Below are calculated outward shift of the neighbours and maximum shift of a host atom for 8 hafnium vacancies. Method: PBEsol, program: VASP.

```
crystal,crystal structure,defect,mean outward shift of neighbours (Å),max. shift of a host atom (Å)
Hf5GeN8,Pm,"Hf vacancy (site 3 of 5), cell of 27 atoms",0.4,1.2
ZrHfN2O,Cm,"Hf vacancy (site 1 of 3), cell of 29 atoms",0.2,0.8
ZrHfO4,P2_1,"Hf vacancy, cell of 23 atoms",0.2,0.8
Zr3HfCN3,R3m,"Hf vacancy, cell of 31 atoms",0.1,0.1
HfBrN,–,"Hf vacancy, sheet, cell of 23 atoms",0.1,0.6
Hf2SnC,P6_3/mmc,"Hf vacancy, cell of 31 atoms",0.1,0.1
HfTa2C3,P-3m1,"Hf vacancy, cell of 23 atoms",0.1,0.1
Hf3Ge2,P4/mbm,"Hf vacancy (6-fold site), cell of 29 atoms",-0.1,0.2
```

Maximum shift of a host atom and outward shift of the neighbours tend to move together here. The crystals with a larger maximum shift of a host atom mostly show a larger outward shift of the neighbours. The Hf vacancy in Hf3Ge2 and the Hf vacancy in Zr3HfCN3 go against this. The Hf vacancy in Hf3Ge2 has the larger maximum shift of a host atom of the two (0.2 Å against 0.1 Å), yet its outward shift of the neighbours is smaller: −0.1 Å against 0.1 Å. 3 of the crystals contain carbon. Their maximum shift of a host atom averages 0.1 Å, while the others come to 0.7 Å.